Computed change in volume per atom and substitution energy for a set of molybdenum-doped crystals

The table below gives the change in volume per atom and substitution energy for 11 molybdenum-doped crystals. All values were obtained from PBEsol calculations carried out in the unnamed plane-wave code.

```
crystal    crystal structure                      defect  change in volume (%)  substitution energy (eV)
W2Si3Ge                 Cmmm  Mo-doped, cell of 24 atoms                 -0.07                    -0.476
NbIr                  P4/mmm  Mo-doped, cell of 32 atoms                 -0.36                     0.253
Ti3In3Ir2              P-62m  Mo-doped, cell of 24 atoms                 -0.31                     1.637
TiSi2                   Fddd  Mo-doped, cell of 36 atoms                 -0.47                     0.171
SrTiO3      cubic perovskite  Mo-doped, cell of 40 atoms                  0.68                     3.853
GaN                 wurtzite  Mo-doped, cell of 36 atoms                  1.65                     3.740
W2B                   I4/mcm  Mo-doped, cell of 24 atoms                 -0.10                    -0.121
TaVC2                   R-3m  Mo-doped, cell of 28 atoms                 -0.47                     1.325
Zr2HfTiN4               P2/m  Mo-doped, cell of 32 atoms                 -1.17                     2.889
In2O3                   R-3c  Mo-doped, cell of 40 atoms                 -0.09                     0.825
Zr3NbC2N2               R-3m  Mo-doped, cell of 32 atoms                 -0.57                     1.308
```

The change in volume per atom and the substitution energy vary largely independently of one another in the present data. The 3 crystals that contain nitrogen have a mean substitution energy of 2.646 eV, compared with 0.933 eV for the remaining crystals. Values of the substitution energy span the interval between -0.476 eV, found for Mo-doped W2Si3Ge, and 3.853 eV, found for Mo-doped SrTiO3. Defect energies are reported for neutral defects, taking the pure elements as the source and sink of exchanged atoms.